# Computed band gaps, crystals of space group R3m that contain oxygen

Here we list 8 crystals of space group R3m that contain oxygen together with their band gaps. The values are results of PBEsol calculations that we run in Quantum ESPRESSO. We take the mean atomic mass from the formula, not from the calculations.

<table>
<tr><th>crystal</th><th>band gap (eV)</th><th>mean atomic mass (u)</th></tr>
<tr><td>YCuSeO</td><td>0.889</td><td>62</td></tr>
<tr><td>LiSbSO</td><td>1.427</td><td>44</td></tr>
<tr><td>Ca2SeSO2</td><td>0.000</td><td>37</td></tr>
<tr><td>HfZnO2F2</td><td>3.655</td><td>52</td></tr>
<tr><td>Mg2SeSO2</td><td>0.000</td><td>32</td></tr>
<tr><td>Be2SeSO2</td><td>0.000</td><td>27</td></tr>
<tr><td>NbInO3</td><td>0.297</td><td>51</td></tr>
<tr><td>MgGa4CdO8</td><td>1.446</td><td>39</td></tr>
</table>

In most cases, a larger band gap goes together with a higher mean atomic mass. Compare MgGa4CdO8 with YCuSeO: MgGa4CdO8 has the larger band gap, 1.446 eV against 0.889 eV, while its mean atomic mass of 39 u is lower than the 62 u of YCuSeO. The 4 crystals that contain selenium have a mean band gap of 0.222 eV, the others one of 1.706 eV.